**Crystals that contain molybdenum: volume per atom, density of states near the Fermi level and Fermi velocity**

This entry gives volume per atom, density of states near the Fermi level and Fermi velocity for 10 crystals that contain molybdenum. The values come from r2SCAN calculations in VASP.

| crystal | structure | volume per atom (Å³) | DOS within 0.2 eV of the Fermi level (states/eV per atom) | mean Fermi velocity (×10⁵ m/s) |
|---|---|---|---|---|
| TaMo2 | CdI2 type | 16.39 | 0.49 | 7.30 |
| NbW2Mo | P2/m | 16.30 | 0.39 | 7.84 |
| PtMo | CsCl type | 15.78 | 1.57 | 4.26 |
| PtMo | WC type | 15.28 | 0.73 | 5.87 |
| RuMo | R-3m | 14.64 | 0.97 | 5.87 |
| NiRuWMo | Pmm2 | 13.94 | 0.92 | 3.54 |
| CuMo | P4/nmm | 13.92 | 0.56 | 4.50 |
| NbMoCN | R3m | 10.83 | 0.37 | 5.40 |
| TiMoCN | P3m1 | 10.30 | 0.84 | 2.67 |
| CrMoC2 | P-3m1 | 9.46 | 0.43 | 3.01 |

A larger volume per atom mostly goes with a higher Fermi velocity in this table. PtMo (CsCl type) goes against this: its volume per atom is larger than that of RuMo (15.78 Å³ against 14.64 Å³), yet its Fermi velocity is lower (4.26 ×10⁵ m/s against 5.87 ×10⁵ m/s). NiRuWMo against NbMoCN is likewise an exception. Volume per atom: 13.94 Å³ for NiRuWMo, 10.83 Å³ for NbMoCN. Fermi velocity: 3.54 ×10⁵ m/s for NiRuWMo, 5.40 ×10⁵ m/s for NbMoCN. So NiRuWMo has the larger volume per atom but the lower Fermi velocity. The volume per atom of TaMo2 is 16.39 Å³, the largest here. The volume per atom of CrMoC2 is 9.46 Å³, the smallest here.